Calculations with PBEsol in SIESTA give the effective hole mass, effective electron mass and band gap of the 16 crystals that contain zinc listed here. All structures used here had previously been relaxed with r2SCAN.

| crystal | structure | hole mass (mₑ) | electron mass (mₑ) | band gap (eV) |
|---|---|---|---|---|
| Zn2Si2SbAsP2 | P1 | 0.184 | 0.23 | 0.82 |
| Mg5ZnO6 | P31m | 1.088 | 0.32 | 2.94 |
| Mg3Zn2O5 | R-3m | 1.105 | 0.29 | 2.92 |
| Mg3Zn2Cd4Se9 | Cm | 0.272 | 0.11 | 1.20 |
| ZnGeN2 | Pna2_1 | 0.523 | 0.19 | 2.04 |
| ZnSiO3 | R3c | 2.052 | 0.33 | 3.88 |
| Mg4ZnCd2O7 | Cm | 1.281 | 0.24 | 1.20 |
| Zn2Ge2SbAsP2 | P1 | 0.103 | 0.05 | 0.50 |
| NaZnBO3 | C2/c | 1.442 | 0.45 | 3.07 |
| Mg4Zn3O7 | C2/m | 1.387 | 0.28 | 2.31 |
| Mg4ZnO5 | C2/m | 1.206 | 0.32 | 3.56 |
| MgZnCd2Te4 | Pm | 0.217 | 0.09 | 1.03 |
| Zn2GeSnO6 | R3 | 2.362 | 0.20 | 1.86 |
| Mg4Zn2CdO7 | C2/m | 1.216 | 0.26 | 1.63 |
| MgZn3O4 | Cm | 0.688 | 0.21 | 1.33 |
| Mg3Zn5CdSe9 | P31m | 0.298 | 0.12 | 1.49 |

Of the crystals in the table, NaZnBO3 has the largest effective electron mass at 0.45 mₑ, and Zn2Ge2SbAsP2 has the smallest, at 0.05 mₑ. There is a tendency for a larger effective electron mass to go with a larger band gap. Zn2Si2SbAsP2 and Mg3Zn5CdSe9 go against this tendency. The effective electron mass of Zn2Si2SbAsP2 is larger (0.23 mₑ against 0.12 mₑ), while its band gap is smaller: 0.82 eV against 1.49 eV. Taking the 10 crystals that contain oxygen as a group, their mean effective electron mass is 0.29 mₑ. The remaining crystals average 0.13 mₑ. The band gaps given here come from PBEsol, which usually gives smaller values than measurement.